Calculated values of minimum direct gap, electron affinity and ionisation energy for sheets that contain molybdenum

Calculations with LDA in GPAW 26.7.0 were carried out for 9 sheets that contain molybdenum. The resulting minimum direct gap, electron affinity and ionisation energy are summarized in the table. The geometries used here had been obtained beforehand by relaxation with rev-vdW-DF2.

| crystal | form | minimum direct gap (eV) | electron affinity (eV) | ionisation energy (eV) |
|---|---|---|---|---|
| WMoTe4 | 3 layers | 0.9 | 4.11 | 5.0 |
| MoBr2O2 | 2 layers | 1.0 | 5.89 | 6.8 |
| MoTe2 | turned 180°, Te over Mo | 1.0 | 4.10 | 5.1 |
| WMoTe2Se2 | single layer | 1.3 | 3.82 | 5.1 |
| MoSe2 | 3 layers | 1.4 | 4.32 | 5.3 |
| Mo2SeS3 | 2 layers | 1.5 | 4.71 | 5.9 |
| WMoS4 | 2 layers | 1.6 | 4.45 | 5.7 |
| MoS2 | single layer | 1.7 | 4.45 | 6.2 |
| MoO3 | 3 layers | 2.3 | 7.08 | 8.6 |

The highest ionisation energy in the table is found for MoO3 (8.6 eV), and the lowest ionisation energy for WMoTe4 (5.0 eV). In most cases, the electron affinity is larger where the ionisation energy is higher.

Counter to the trend, WMoTe2Se2 shows an electron affinity of 3.82 eV, which is smaller than the 4.11 eV found for WMoTe4, even though WMoTe2Se2 has the higher ionisation energy (5.1 eV against 5.0 eV). When the table is divided into the 3 crystals that contain tellurium and the others, mean ionisation energies of 5.1 eV and 6.4 eV are found, respectively.